Crystals that contain hafnium compared by volume per atom and formation energy

This table brings together 10 crystals that contain hafnium and their volume per atom and formation energy. The numbers come from MACE-MPA-0 calculations run in MACE. Unlike the other columns, the mean atomic mass needs no calculation: it comes straight from the formula.

| crystal | structure | volume per atom (Å³) | mean atomic mass (u) | formation energy (eV/atom) |
|---|---|---|---|---|
| ZrHfTi2O8 | P-1 | 11.80 | 41.12 | -3.36 |
| Ba2SrHfTi2O9 | Cmmm | 13.44 | 52.03 | -3.33 |
| HfSnO4 | P2_12_12 | 12.37 | 60.20 | -2.73 |
| ZrHfMo4N6 | P3m1 | 10.85 | 61.46 | -0.62 |
| Hf3SnO8 | P2/m | 12.71 | 65.18 | -3.23 |
| SrZrHfPbO6 | F-43m | 14.57 | 66.05 | -3.03 |
| Ba2HfTaO6 | P4/mmm | 14.53 | 73.01 | -3.25 |
| Hf3As2S3 | P-62m | 20.13 | 97.69 | -1.10 |
| HfRh3Ir3As4 | Amm2 | 15.89 | 123.96 | -0.36 |
| HfCd | P4/nmm | 22.00 | 145.45 | -0.10 |

A higher mean atomic mass mostly goes with a larger volume per atom here, although the trend is not strict. Not every crystal fits, though. ZrHfMo4N6 has a higher mean atomic mass than Ba2SrHfTi2O9 (61.46 u against 52.03 u), yet a smaller volume per atom (10.85 Å³ against 13.44 Å³). The mean volume per atom is 13.24 Å³ among the 6 crystals that contain oxygen, compared with 17.22 Å³ among the rest.

These results do not show whether each crystal can be made. Some of them exist only on paper so far.